Calculated volume per atom and Fermi velocity of crystals that contain carbon

For 7 crystals that contain carbon, the volume per atom and Fermi velocity have been calculated with RPBE, using the unnamed plane-wave code. The results are collected in the table below.

| crystal | structure | volume per atom (Å³) | mean Fermi velocity (×10⁵ m/s) |
|---|---|---|---|
| V2CN | R-3m | 9.1 | 3.67 |
| TiWPC | R3m | 13.0 | 3.73 |
| TiWBC | R3m | 10.9 | 4.41 |
| TiWCO | R3m | 11.0 | 5.16 |
| Ti2CN | R-3m | 10.1 | 5.83 |
| TiWCN | R3m | 10.3 | 6.04 |
| Zr2CN | R-3m | 12.8 | 8.01 |

The values of Fermi velocity are bounded by those of Zr2CN and V2CN, at 8.01 ×10⁵ m/s and 3.67 ×10⁵ m/s respectively. A comparison of Fermi velocity and volume per atom across the table reveals no clear trend. Taking separately the 4 crystals that contain nitrogen, one obtains a mean Fermi velocity of 5.89 ×10⁵ m/s. The other crystals give a mean of 4.43 ×10⁵ m/s. V2CN and TiWPC show that a similar Fermi velocity need not imply a similar volume per atom: their Fermi velocities are 3.67 ×10⁵ m/s and 3.73 ×10⁵ m/s, their volumes per atom 9.1 Å³ and 13.0 Å³. It remains outside the scope of such calculations to show whether all these crystals can be made, and some are known only on paper.